**Lattice parameter a, band gap and density of crystals of space group P-4m2**

Below are 14 crystals of space group P-4m2 with their lattice parameter a, band gap and density, calculated with PW91 using GPAW. The mean atomic mass comes straight from the formula, not from the calculations.

| crystal | a (Å) | mean atomic mass (u) | band gap (eV) | density (g/cm³) |
|---|---|---|---|---|
| Zr3HfO8 | 3.605 | 48 | 4.1 | 7.06 |
| Mg2SeS | 4.130 | 40 | 2.8 | 2.67 |
| GaAlN2 | 3.185 | 31 | 2.6 | 4.55 |
| GaAlP2 | 3.907 | 40 | 1.6 | 3.13 |
| AlInP2 | 4.040 | 51 | 1.6 | 3.62 |
| Zr3HfS8 | 4.403 | 59 | 0.9 | 4.74 |
| GaInP2 | 4.050 | 62 | 0.7 | 4.33 |
| Cd2SeS | 4.275 | 84 | 0.7 | 5.05 |
| Zr3HfSe8 | 4.635 | 90 | 0.4 | 6.22 |
| GaAlSb2 | 4.394 | 85 | 0.4 | 4.72 |
| Si3Sn | 4.060 | 51 | 0.3 | 3.53 |
| In2AsN | 3.945 | 80 | 0.0 | 6.03 |
| In2SbN | 3.946 | 91 | 0.0 | 6.17 |
| In2AsP | 4.285 | 84 | 0.0 | 5.01 |

- Ordering the crystals by rising band gap puts them roughly in order of falling mean atomic mass.
- Cd2SeS and Si3Sn run the other way. The band gap of Cd2SeS, at 0.7 eV, is larger than the 0.3 eV of Si3Sn, yet the mean atomic mass of Cd2SeS is higher, at 84 u against 51 u.
- Here is a series in which a single element moves down its group: Zr3HfO8 4.1 eV, Zr3HfS8 0.9 eV, Zr3HfSe8 0.4 eV. The band gap goes down at every step.